Here you will find calculated values of the minimum direct gap and mean nearest-neighbour distance for 18 crystals that contain oxygen. The calculations were done with r2SCAN+D4 in VASP 6.6.1. The mean atomic mass needs no calculation. It is given by the formula of each crystal.

| crystal | mean atomic mass (u) | minimum direct gap (eV) | mean nearest-neighbour distance (Å) |
|---|---|---|---|
| AlAsO4 (I-4) | 27.65 | 5.35 | 1.692 |
| LaAlO3 (Imma) | 42.78 | 4.32 | 2.015 |
| Tl2O (R-3m) | 141.59 | 0.93 | 2.536 |
| K2O (antifluorite) | 31.40 | 2.80 | 2.750 |
| SiO2 (P3_221) | 20.03 | 6.93 | 1.611 |
| BPO4 (I-4) | 17.63 | 8.57 | 1.473 |
| LaClO (P4/nmm) | 63.45 | 4.58 | 2.637 |
| MgZnO2 (C2/m) | 30.42 | 3.07 | 2.093 |
| MgO (rock salt) | 20.15 | 5.80 | 2.092 |
| AgNO2 (Imm2) | 38.47 | 1.74 | 1.509 |
| BaO (NiAs type) | 76.66 | 2.92 | 2.734 |
| CaH2O2 (P-3m1) | 14.82 | 4.93 | 1.246 |
| TeO3 (R-3c) | 43.90 | 2.05 | 1.911 |
| CdO (P4_2/mnm) | 64.20 | 0.17 | 2.166 |
| AlPO4 (I-4) | 20.33 | 6.62 | 1.558 |
| Li6BrClO2 (P4/mmm) | 18.90 | 5.32 | 2.092 |
| BaO (rock salt) | 76.66 | 2.35 | 2.764 |
| LiAsO3 (R-3) | 25.97 | 4.86 | 1.853 |

As a general tendency, the mean atomic mass is lower where the minimum direct gap is larger. Not every pair follows the trend. LaClO, whose minimum direct gap is larger than that of K2O (4.58 eV versus 2.80 eV), has a mean atomic mass of 63.45 u, which is higher than the 31.40 u found for K2O. BaO (NiAs type) and AgNO2 also go against the tendency. Of the two, BaO (NiAs type) has the larger minimum direct gap (2.92 eV versus 1.74 eV), and still its mean atomic mass is higher, with 76.66 u for BaO (NiAs type) against 38.47 u for AgNO2.